Listed are 9 indium vacancies with their outward shift of the neighbours and maximum shift of a host atom, as calculated with PET-OMat-S in UPET 0.3.1.

| crystal | crystal structure | defect | mean outward shift of neighbours (Å) | max. shift of a host atom (Å) |
|---|---|---|---|---|
| GaInCuO4 | R3m | In vacancy, cell of 27 atoms | 0.208 | 0.2 |
| InAgSe2 | I-42d | In vacancy, cell of 31 atoms | -0.123 | 0.2 |
| In3AsP2 | I-4m2 | In vacancy (next to 4 P), cell of 29 atoms | -0.149 | 0.1 |
| In6SbAs5 | P3m1 | In vacancy (site 1 of 6), cell of 35 atoms | -0.209 | 0.3 |
| In3Sb2P | Imm2 | In vacancy (next to 2 P and 2 Sb), cell of 29 atoms | -0.254 | 0.4 |
| GaInSb2 | P3m1 | In vacancy, cell of 35 atoms | -0.424 | 0.5 |
| GaIn4Sb3As2 | R3m | In vacancy (next to 1 As and 3 Sb), cell of 29 atoms | -0.476 | 0.5 |
| In6SbAs2P3 | P-4m2 | In vacancy (site 2 of 3), cell of 23 atoms | -0.491 | 1.2 |
| AlInB2P4 | R3m | In vacancy, cell of 31 atoms | -0.516 | 0.7 |

The outward shift of the neighbours broadly runs against the maximum shift of a host atom: crystals whose maximum shift of a host atom is larger mostly have a smaller outward shift of the neighbours. Although the maximum shift of a host atom of the In vacancy in GaInCuO4 is larger than that of the In vacancy in In3AsP2 (0.2 Å against 0.1 Å), its outward shift of the neighbours is larger (0.208 Å against -0.149 Å). Among these crystals the outward shift of the neighbours is largest for the In vacancy in GaInCuO4 (0.208 Å) and smallest for the In vacancy in AlInB2P4 (-0.516 Å). The mean outward shift of the neighbours is -0.371 Å for the 5 crystals that contain antimony and -0.145 Å for the remainder.